**Table of degree of spin polarisation near the Fermi level, density of states near the Fermi level and maximum atomic spin moment for crystals that contain germanium**

Listed are 10 crystals that contain germanium with their degree of spin polarisation near the Fermi level, density of states near the Fermi level and maximum atomic spin moment, as calculated by LDA in VASP. The crystal structures had been relaxed beforehand with PBEsol. The mean atomic mass is not a result of the calculations but follows from the formula.

| crystal | structure | degree of spin polarisation (%) | DOS within 0.2 eV of the Fermi level (states/eV per atom) | mean atomic mass (u) | max. spin moment of an atom (μB) |
|---|---|---|---|---|---|
| MgMnGe | P4/nmm | 5 | 0.56 | 50.62 | 1.808 |
| Co3Si2Ge | Cmmm | 33 | 0.96 | 50.93 | 0.357 |
| Co3RuSi3Ge | R3 | 21 | 0.71 | 54.34 | 0.196 |
| Mn2Co2SiGe | P-6m2 | 20 | 0.86 | 54.74 | 2.091 |
| Co3NiSiGe | P3m1 | 4 | 0.94 | 56.03 | 0.169 |
| Fe3Ge | P6_3/mmc | 20 | 1.03 | 60.04 | 1.942 |
| FeGe | P6/mmm | 64 | 0.90 | 64.24 | 1.246 |
| CoPdGe | P4/nmm | 44 | 1.03 | 79.33 | 0.381 |
| Co4PtGe | P-6m2 | 49 | 1.31 | 83.91 | 1.465 |
| Mn2IrGe | F-43m | 92 | 0.76 | 93.68 | 2.781 |

On the whole, the mean atomic mass is higher where the degree of spin polarisation near the Fermi level is higher, although the tendency is not strict. An exception is seen for Co3Si2Ge and Co3NiSiGe: Co3Si2Ge has the higher degree of spin polarisation near the Fermi level of the two (33 % against 4 %), yet its mean atomic mass is lower (50.93 u against 56.03 u). Of the crystals listed, Mn2IrGe has the highest degree of spin polarisation near the Fermi level, at 92 %, and Co3NiSiGe the lowest, at 4 %. If the table is divided, the 4 crystals that contain silicon give a mean degree of spin polarisation near the Fermi level of 20 %, and the others give 46 %.